## Computed distance to the site's neighbours and change in volume per atom for a set of point defects in crystals that contain tungsten

This table gives distance to the site's neighbours and change in volume per atom for 12 point defects in crystals that contain tungsten. The values are not measured. They were calculated with SevenNet-l3i5, using SevenNet 0.13.0.

```
crystal    crystal structure                      defect  mean distance to neighbours (Å)  change in volume (%)
WMoB4                    R3m   S-doped, cell of 24 atoms                            1.981                 2.724
TiTaW2Si4               Pmm2                      25% Zn                            2.873                 2.636
Ta15W                  Pm-3m  Zr-doped, cell of 32 atoms                            2.931                 0.524
ReWO6                 P4/mmm  Cl-doped, cell of 32 atoms                            2.338                 0.364
Ta2WMoN4               P-6m2  Hf-doped, cell of 32 atoms                            2.236                 0.121
BaWO4                 I4_1/a   N-doped, cell of 24 atoms                            1.844                 0.070
CaWO4                 I4_1/a  Mo-doped, cell of 24 atoms                            1.808                 0.001
Nb2WCN2                 Amm2  Ta-doped, cell of 30 atoms                            2.222                -0.165
W                        bcc  Cu-doped, cell of 32 atoms                            2.747                -0.418
TaWMoP3                 P3m1   S-doped, cell of 24 atoms                            2.484                -0.471
WMoN2                   P3m1                    11.1% Mn                            1.925                -0.651
W4Mo                    Fmmm  Mn-doped, cell of 35 atoms                            2.700                -0.659
```

Knowing the change in volume per atom of a crystal in this table does not tell us much about its distance to the site's neighbours. Among these crystals, the change in volume per atom ranges from -0.659 % for Mn-doped W4Mo to 2.724 % for S-doped WMoB4.